For 9 crystals of two elements we calculated band gap, shear modulus and volume per atom with r2SCAN+SOC, using VASP, and collected the results in the table.

\begin{tabular}{lrrrr}
\hline
crystal & structure & band gap (eV) & shear modulus (GPa) & volume per atom (Å³) \\
\hline
YSb & rock salt & 0.0 & 40 & 29.9 \\
YPb3 & Cu3Au type & 0.0 & 12 & 28.7 \\
Ge3As4 & P-43m & 0.4 & 35 & 23.3 \\
ScIn3 & Cu3Au type & 0.0 & 25 & 22.7 \\
Si3As4 & P-43m & 0.7 & 47 & 21.6 \\
Mg2Si & antifluorite & 0.4 & 52 & 21.1 \\
ScAl3 & Cu3Au type & 0.0 & 78 & 17.1 \\
ScN & rock salt & 0.3 & 169 & 11.4 \\
AlN & rock salt & 5.5 & 243 & 8.2 \\
\hline
\end{tabular}

In most pairs, the crystal with the larger volume per atom has the lower shear modulus. An exception appears with YSb (volume per atom 29.9 Å³, shear modulus 40 GPa) and ScIn3 (volume per atom 22.7 Å³, shear modulus 25 GPa): the crystal with the larger volume per atom, YSb, has the higher shear modulus. The shear modulus ranges from 12 GPa for YPb3 up to 243 GPa for AlN.